Crystals of space group R3: minimum direct gaps

VASP 6.6.1 calculations with mBJ gave the minimum direct gaps of the 10 crystals of space group R3 in the table. Structures were relaxed beforehand with PBE. The mean atomic mass is taken from the formula, not computed.

| crystal | mean atomic mass (u) | minimum direct gap (eV) |
|---|---|---|
| Li2NbPO6 | 23.38 | 4.29 |
| Mg2TiGeO6 | 26.51 | 4.44 |
| Ca2TiGeO6 | 29.66 | 4.38 |
| MgZr2ZnO6 | 36.81 | 5.37 |
| AlGaIn2O6 | 42.23 | 3.83 |
| Zr3Ge3N8 | 43.12 | 3.13 |
| ZnCdSn2O6 | 51.12 | 3.08 |
| MgSn2PbO6 | 56.49 | 3.27 |
| Al3GaSe6 | 62.45 | 1.41 |
| AlBi3O6 | 74.99 | 3.40 |

In this table, a larger minimum direct gap usually comes with a lower mean atomic mass. Not every pair fits. Although the minimum direct gap of MgZr2ZnO6 is larger than that of Li2NbPO6 (5.37 eV, 4.29 eV), its mean atomic mass, 36.81 u, is higher than the 23.38 u of Li2NbPO6. Averaged over the 3 crystals that contain aluminium, the minimum direct gap is 2.88 eV, against 3.99 eV for the rest.